# Table: ionisation energy and electron affinity of sheets that contain tin

The table below lists 7 sheets that contain tin with their ionisation energy and electron affinity. All values were calculated with PBE+rVV10L in VASP. The crystal structures had been relaxed with PBE+D3(BJ) before these calculations.

```
crystal           form  ionisation energy (eV)  electron affinity (eV)
SnO           2 layers                   4.585                    3.57
PtSnSe4       2 layers                   5.370                    4.84
SnSe2         2 layers                   5.956                    5.32
Sn3Se4S2  single layer                   5.993                    5.21
SnSeS         2 layers                   6.069                    5.27
TiSnS4    single layer                   6.331                    6.30
SnO2          3 layers                   8.268                    6.22
```

SnO2 has the highest ionisation energy of all entries (8.268 eV), while SnO has the lowest (4.585 eV). On the whole, a higher ionisation energy tends to come with a larger electron affinity. Sn3Se4S2 and SnSe2 go against this tendency. With an ionisation energy of 5.993 eV, Sn3Se4S2 is above SnSe2 (5.956 eV), while the electron affinity of Sn3Se4S2, 5.21 eV, is smaller than that of SnSe2, 5.32 eV.